### Crystals that contain oxygen: transverse speed of sound and density

The table lists transverse speed of sound and density for 15 crystals that contain oxygen, all calculated with rigid-ion Morse in LAMMPS 22 Jul 2025.

<table>
<tr><th>crystal</th><th>transverse speed of sound (km/s)</th><th>density (g/cm³)</th></tr>
<tr><td>MgZnSiGeO6 (R3)</td><td>4.153</td><td>5.01</td></tr>
<tr><td>Ti2Mn3NiO8 (R-3m)</td><td>3.825</td><td>4.63</td></tr>
<tr><td>Mg2Zn3O5 (I-4m2)</td><td>2.756</td><td>4.56</td></tr>
<tr><td>Mg5Zn2O7 (R-3m)</td><td>4.755</td><td>4.60</td></tr>
<tr><td>Mg4ZrSiO8 (C2/m)</td><td>4.123</td><td>3.68</td></tr>
<tr><td>SrCaGe2O6 (P4/mmm)</td><td>4.487</td><td>5.64</td></tr>
<tr><td>Ba2Zr2Ge3O12 (R-3)</td><td>3.020</td><td>6.04</td></tr>
<tr><td>Zr2TiSiO8 (Cmmm)</td><td>5.040</td><td>4.84</td></tr>
<tr><td>MgGeO3 (R32)</td><td>4.432</td><td>4.92</td></tr>
<tr><td>Zn4Si3GeO12 (R3)</td><td>4.048</td><td>5.65</td></tr>
<tr><td>Zr2TiSnO8 (C222)</td><td>3.813</td><td>4.95</td></tr>
<tr><td>TiSi2SnO8 (I-4m2)</td><td>4.287</td><td>4.64</td></tr>
<tr><td>TiO2 (Pa-3)</td><td>4.881</td><td>4.45</td></tr>
<tr><td>Mg4ScAlO7 (P6_3/mmc)</td><td>3.916</td><td>3.16</td></tr>
<tr><td>Ti2Sn3O10 (P-42_1m)</td><td>4.532</td><td>5.95</td></tr>
</table>

Knowing the transverse speed of sound of a crystal here says little about its density. Range of density: from 3.16 g/cm³ for Mg4ScAlO7 up to 6.04 g/cm³ for Ba2Zr2Ge3O12.